Using the unnamed code and r2SCAN, we determined the effective hole mass and mean nearest-neighbour distance of 7 crystals that contain mercury. The table summarizes these results.

\begin{tabular}{lrr}
\hline
crystal & hole mass (mₑ) & mean nearest-neighbour distance (Å) \\
\hline
Ca2MgHg3O6 (C2/m) & 1.3 & 2.0469 \\
MgHgTe2 (P3m1) & 0.2 & 2.8151 \\
BaHgS2 (R-3m) & 0.8 & 2.5237 \\
AlGa3Hg2Se4 (Cm) & 0.4 & 2.7015 \\
ZnCd3HgSe5 (Cc) & 0.2 & 2.5563 \\
CdHgC2N4 (P-3m1) & 1.5 & 1.5220 \\
Cd3Hg2SeS4 (I-4m2) & 0.2 & 2.5651 \\
\hline
\end{tabular}

Across the table, the effective hole mass mostly decreased where the mean nearest-neighbour distance increased. Against this tendency, the mean nearest-neighbour distance of AlGa3Hg2Se4 (2.7015 Å) exceeded that of ZnCd3HgSe5 (2.5563 Å), while the effective hole mass of AlGa3Hg2Se4, at 0.4 mₑ, was larger than that of ZnCd3HgSe5, at 0.2 mₑ. The effective hole mass of BaHgS2 (0.8 mₑ) and that of ZnCd3HgSe5 (0.2 mₑ) differed clearly, although their mean nearest-neighbour distance was nearly the same, at 2.5237 Å and 2.5563 Å. Of the crystals listed, MgHgTe2 had the largest mean nearest-neighbour distance (2.8151 Å) and CdHgC2N4 the smallest (1.5220 Å).